Using UPET and PET-MAD-S 1.6+D3(BJ), the distance to the site's neighbours and change in volume per atom were calculated for 10 point defects in crystals that contain selenium, as listed in the table below.

\begin{tabular}{lrrrr}
\hline
crystal & crystal structure & defect & mean distance to neighbours (Å) & change in volume (\%) \\
\hline
Sb4Te5Se & R3m & 20\% As & 2.771 & -6.9 \\
ZrSe3 & P2\_1/m & 8.33\% Bi & 3.052 & -1.5 \\
HfSeS & P2/m & P-doped, cell of 24 atoms & 2.512 & -1.3 \\
Zr2TiSe3S3 & P3m1 & Sc-doped, cell of 36 atoms & 2.609 & -0.6 \\
HfSe2 & CdI2 type & 5.56\% P, −1\% biaxial strain in the (0001) plane & 2.506 & -0.3 \\
Sb4Se3S3 & Pm & 8.33\% As & 2.684 & -0.2 \\
W2Se3S & P3m1 & Cl-doped, cell of 24 atoms & 2.498 & 0.4 \\
InSe & R3m & Lu-doped, cell of 28 atoms & 2.736 & 1.5 \\
WMoSe2S2 & R3m & Sb-doped, cell of 24 atoms & 2.744 & 3.2 \\
GaInTeSe & R3m & 25\% Br & 2.779 & 3.6 \\
\hline
\end{tabular}

Looking at the distance to the site's neighbours, Cl-doped W2Se3S is at the low end of the table with 2.498 Å and ZrSe3 with 8.33% Bi at the high end with 3.052 Å. Knowing the distance to the site's neighbours of a crystal in this table tells you little about its change in volume per atom.

Although the distance to the site's neighbours is almost the same for Sb4Te5Se with 20% As and GaInTeSe with 25% Br, at 2.771 Å and 2.779 Å, the change in volume per atom differs clearly: −6.9 % against 3.6 %. For the 5 crystals that contain sulfur, the mean distance to the site's neighbours is 2.609 Å, while the other crystals average 2.769 Å.